### Computed density of states near the Fermi level and maximum atomic spin moment for single layers

This table brings together 11 single layers and their density of states near the Fermi level and maximum atomic spin moment. The numbers come from r2SCAN calculations run in VASP 6.6.1. Before these calculations, all structures were relaxed with PBEsol.

```
crystal    DOS within 0.2 eV of the Fermi level (states/eV per atom)  max. spin moment of an atom (μB)
VMoTeS3                                                         0.33                               0.6
V3Se4S2                                                         0.36                               0.9
VSn2S6                                                          0.10                               1.1
VPtTe2Se2                                                       0.28                               1.4
HfTiMoS6                                                        0.29                               1.4
TaCrS4                                                          0.21                               2.8
Cd2FeO6                                                         0.40                               2.8
TaCrSe4                                                         0.21                               2.9
CrTe2                                                           0.39                               3.0
TaCrTe4                                                         0.22                               3.0
Mn2FeO6                                                         0.59                               3.5
```

Of all the crystals in the table, Mn2FeO6 has the largest maximum atomic spin moment at 3.5 μB, while VMoTeS3 has the smallest maximum atomic spin moment at 0.6 μB. For these crystals, the density of states near the Fermi level and the maximum atomic spin moment appear to vary independently of each other.